**Calculated maximum zone-centre phonon frequency without LO shift, Fermi velocity and minimum optical phonon frequency: crystals that contain silver**

In SIESTA, we ran vdW-DF-C09 calculations on 10 crystals that contain silver. The table holds the resulting maximum zone-centre phonon frequency without LO shift, Fermi velocity and minimum optical phonon frequency. Keep in mind that the mean atomic mass is given by the formula. It is not an output of the calculations.

| crystal | mean atomic mass (u) | max. phonon at Γ, no LO shift (cm⁻¹) | mean Fermi velocity (×10⁵ m/s) | min. optical phonon at Γ (cm⁻¹) |
|---|---|---|---|---|
| VAgP2 (R-3m) | 55.2 | 419 | 3.2 | -45 |
| NbAgP2 (R-3m) | 65.7 | 355 | 3.6 | -31 |
| LaMgAg2 (Heusler) | 94.7 | 191 | 4.2 | 75 |
| Al2CuAg (P-6m2) | 56.3 | 297 | 8.6 | 78 |
| InCd2Ag (F-43m) | 111.9 | 130 | 13.1 | 92 |
| MgScAg2 (Heusler) | 71.3 | 256 | 5.1 | 96 |
| MgAlAg2 (Heusler) | 66.8 | 260 | 13.5 | 104 |
| MgCdAg2 (Heusler) | 88.1 | 232 | 13.9 | 105 |
| Li2InAg (F-43m) | 59.1 | 372 | 10.5 | 131 |
| InCu2Ag (F-43m) | 87.4 | 192 | 13.1 | 136 |

The highest Fermi velocity in the table belongs to MgCdAg2 and the lowest Fermi velocity to VAgP2. On the whole, the Fermi velocity rises with the minimum optical phonon frequency: where the minimum optical phonon frequency is higher, the Fermi velocity is mostly higher too. One exception is Li2InAg, whose minimum optical phonon frequency of 131 cm⁻¹ is higher than the 104 cm⁻¹ of MgAlAg2, whilst its Fermi velocity, 10.5 ×10⁵ m/s, is lower than 13.5 ×10⁵ m/s. Averaged over the 3 crystals that contain indium, the Fermi velocity comes to 12.2 ×10⁵ m/s. The other crystals average 7.4 ×10⁵ m/s. By convention, the table gives imaginary phonon frequencies as negative values. If such a value occurs, the structure is not stable in this form.